### Crystals with the zinc-blende structure compared by maximum zone-centre phonon frequency without LO shift, lattice parameter a and isotopically pure lattice thermal conductivity at 300 K

With PET-OMat-S+D3(BJ) in UPET, we calculate the maximum zone-centre phonon frequency without LO shift, lattice parameter a and isotopically pure lattice thermal conductivity at 300 K of 7 crystals with the zinc-blende structure and list them below.

| crystal | max. phonon at Γ, no LO shift (cm⁻¹) | a (Å) | lattice thermal conductivity at 300 K, single isotopes (W/(m K)) |
|---|---|---|---|
| GaAs | 263.62 | 5.69 | 35.9 |
| InP | 296.24 | 5.89 | 66.9 |
| AlAs | 360.31 | 5.67 | 76.2 |
| CdSe | 167.30 | 6.12 | 9.1 |
| AlSb | 317.35 | 6.15 | 43.1 |
| ZnO | 377.89 | 4.59 | 60.5 |
| MgTe | 239.62 | 6.42 | 8.9 |

The maximum zone-centre phonon frequency without LO shift and the isotopically pure lattice thermal conductivity at 300 K mostly go up together in this table. The tendency fails for AlSb against InP: the maximum zone-centre phonon frequency without LO shift of AlSb is higher (317.35 cm⁻¹ versus 296.24 cm⁻¹), and still its isotopically pure lattice thermal conductivity at 300 K is lower (43.1 W/(m K) versus 66.9 W/(m K)). The maximum zone-centre phonon frequency without LO shift ranges from 167.30 cm⁻¹ for CdSe to 377.89 cm⁻¹ for ZnO.